Table of formation energy, net spin moment per atom and mean nearest-neighbour distance: crystals that contain vanadium

Listed below are formation energy, net spin moment per atom and mean nearest-neighbour distance of 11 crystals that contain vanadium. All values were calculated with r2SCAN using VASP.

```
crystal     structure  formation energy (eV/atom)  net moment per atom (μB)  mean nearest-neighbour distance (Å)
V2CoNi2Si4       P3m1                     −0.1985                       0.2                                2.329
VInAsN           P3m1                     −0.2993                       0.3                                2.202
VRh         CsCl type                     −0.3012                       1.0                                2.629
Ti2VWSe8         Cmm2                     −0.7984                       0.2                                2.489
Nb2VCN2          I4mm                     −1.0277                       0.3                                2.114
V4GaS8          F-43m                     −1.1449                       0.4                                2.291
V2IrRuO6           R3                     −1.7519                       0.3                                1.977
VIrO4            Cmmm                     −1.7758                       0.1                                1.932
VCrO4            Cmcm                     −2.5042                       0.5                                1.754
Nb3VO8           Immm                     −2.8564                       0.3                                2.000
Zr2NbVO8         Cmm2                     −3.2607                       0.2                                2.007
```

Mean nearest-neighbour distance and formation energy tend to rise together in this table. An exception is Zr2NbVO8. Its mean nearest-neighbour distance, 2.007 Å, is larger than that of VIrO4, 1.932 Å, but its formation energy, −3.2607 eV/atom, is lower than the −1.7758 eV/atom of VIrO4. The mean nearest-neighbour distance hardly separates V2IrRuO6 (1.977 Å) from Zr2NbVO8 (2.007 Å). Their formation energies, −1.7519 eV/atom and −3.2607 eV/atom, are clearly apart. Mean formation energy: −2.4298 eV/atom for the 5 crystals that contain oxygen, −0.6283 eV/atom for the others.